Calculated minimum optical phonon frequency and Young's modulus of crystals of space group C2/m

Using UPET 0.3.1 at the PET-MAD-S 1.6 level, the minimum optical phonon frequency and Young's modulus were computed for 9 crystals of space group C2/m, and the table below reports them.

```
crystal     min. optical phonon at Γ (cm⁻¹)  Young's modulus (GPa)
Ta2NbSi6                             120.69                  314.3
Nb2WMo2                              119.45                  190.4
Nb3Mo5                               117.90                  183.8
TaMoAs3                               85.45                  176.9
Nb3Mo4                                91.12                  168.6
Al2CuRh                              143.21                  138.0
Ge4Te3Se                            -111.10                   90.2
Rb2CaHfSe4                            52.18                   65.5
Ca4ScNbSe8                          -158.95                   50.6
```

The highest Young's modulus in this set belongs to Ta2NbSi6 (314.3 GPa), and the lowest Young's modulus belongs to Ca4ScNbSe8 (50.6 GPa). Across the table, crystals with a higher minimum optical phonon frequency mostly have a higher Young's modulus as well, although the link is not strict. The comparison between Al2CuRh and Nb3Mo5 departs from this pattern, since Al2CuRh has the higher minimum optical phonon frequency, 143.21 cm⁻¹ against 117.90 cm⁻¹, while its Young's modulus is lower, 138.0 GPa against 183.8 GPa.

A negative value among the phonon frequencies below marks an imaginary mode, which tells us that the crystal is not stable in this form.